SevenNet 0.13.0 calculations with SevenNet-l3i5 give the minimum optical phonon frequency, maximum zone-centre phonon frequency without LO shift, formation energy and density listed here for 15 crystals that contain lithium.

| crystal | structure | min. optical phonon at Γ (cm⁻¹) | max. phonon at Γ, no LO shift (cm⁻¹) | formation energy (eV/atom) | density (g/cm³) |
|---|---|---|---|---|---|
| RbLiSe | half-Heusler | 103 | 141.48 | −0.8714 | 2.844 |
| LiSbTeSe | P3m1 | 50 | 224.20 | −0.5253 | 5.313 |
| LiY6Ag | P-6m2 | −87 | 251.14 | 0.0824 | 4.661 |
| LiZrNbAg | Pmm2 | −69 | 390.49 | 0.2270 | 6.731 |
| Li2HfTa | Pmm2 | 53 | 424.68 | 0.3796 | 8.222 |
| Li3InSe2 | Cmme | −64 | 457.83 | −0.6990 | 2.668 |
| LiBeCuIr | F-43m | 151 | 568.07 | −0.1893 | 10.247 |
| NaLiAl2O4 | C2/m | 184 | 669.98 | −2.6100 | 3.369 |
| LiNb2BiO6 | P4/mmm | −173 | 708.79 | −1.9729 | 6.251 |
| Na2LiNbO4 | P-6m2 | −94 | 763.23 | −1.7813 | 3.284 |
| Li2Sn2O5 | Ccc2 | 57 | 801.82 | −1.6225 | 3.873 |
| Li2NbAsO6 | R-3 | 81 | 820.78 | −1.9532 | 4.609 |
| LiAlSn2O6 | Pmm2 | −277 | 892.52 | −1.7418 | 4.844 |
| KLiTa2O6 | R32 | −152 | 899.70 | −2.6219 | 6.745 |
| LiTi2AlO6 | Pmm2 | −44 | 938.54 | −2.7199 | 2.810 |

Where the formation energy is higher, the maximum zone-centre phonon frequency without LO shift is usually lower. Compare Li2HfTa and RbLiSe: the formation energy is higher for Li2HfTa (0.3796 eV/atom, against −0.8714 eV/atom), but the maximum zone-centre phonon frequency without LO shift is higher (424.68 cm⁻¹, against 141.48 cm⁻¹). Among the 8 crystals that contain oxygen, the mean formation energy is −2.1279 eV/atom. Among the others it is −0.2280 eV/atom. Imaginary phonon frequencies appear in the table with a minus sign. Their presence means the structure cannot be stable in this form.